For 6 crystals that contain lead, the effective electron mass and minimum direct gap listed here were calculated with optB86b-vdW, using VASP. All structures had first been relaxed with PBEsol. Unlike the other columns, the mean atomic mass comes from the formula, not from the calculations.

```
crystal             electron mass (mₑ)  mean atomic mass (u)  minimum direct gap (eV)
Zr2TiPb3O9 (Pm)                  0.341                 66.39                      2.8
ZrGePb2O6 (Amm2)                 0.609                 67.42                      2.5
CaTi2PbO6 (R3m)                  1.143                 43.90                      2.5
TiSnPb2O6 (Amm2)                 0.365                 67.70                      2.3
CdPbSeS (R3m)                    0.211                107.66                      0.9
Tl2SnPbIBr5 (Pmmm)               0.134                126.11                      0.6
```

Broadly, the effective electron mass and the mean atomic mass move in opposite directions, with some exceptions. For ZrGePb2O6, the effective electron mass of 0.609 mₑ exceeds the 0.341 mₑ of Zr2TiPb3O9, yet its mean atomic mass is higher, 67.42 u against 66.39 u, contrary to the trend. Across the table, the effective electron mass is largest for CaTi2PbO6 (1.143 mₑ) and smallest for Tl2SnPbIBr5 (0.134 mₑ).